# Crystals of space group Pmc2_1, calculated formation energy, volume per atom and maximum atomic spin moment

The table below lists formation energy, volume per atom and maximum atomic spin moment for 13 crystals of space group Pmc2_1, calculated with PBE+U in VASP 6.6.1. Unlike the other columns, mean atomic mass follows from the formula alone.

```
crystal	formation energy (eV/atom)	volume per atom (Å³)	max. spin moment of an atom (μB)	mean atomic mass (u)
MnNi3B2O8	-1.95	9.58	3.48	27
LiLaMn2O6	-2.40	11.02	3.22	35
ScMnBO4	-3.04	11.14	4.62	25
MnNi3Ge2O8	-1.77	11.43	4.62	36
FeAgSnO4	-1.50	12.12	4.30	49
CsScV2O7	-2.70	13.27	0.00	36
KV2BiO7	-2.20	13.56	0.00	42
KTa2MnO7	-2.82	13.67	4.07	52
RbV2BiO7	-2.20	13.91	0.00	46
CsV2BiO7	-2.20	14.49	0.00	51
CsCrF5	-2.91	18.59	2.02	40
MnTl4BiF9	-2.40	19.35	4.67	83
MnTl5F9	-2.25	20.19	3.00	83
```

At the top of the formation energy range is FeAgSnO4 with -1.50 eV/atom. At the bottom is ScMnBO4 with -3.04 eV/atom. Knowing volume per atom gives no clear indication of formation energy for these crystals. KTa2MnO7 and RbV2BiO7 have nearly the same volume per atom, 13.67 Å³ and 13.91 Å³, but clearly different formation energy: -2.82 eV/atom against -2.20 eV/atom.

Not every crystal here is known to be makeable, since calculations of this kind do not show that. Some exist only on paper.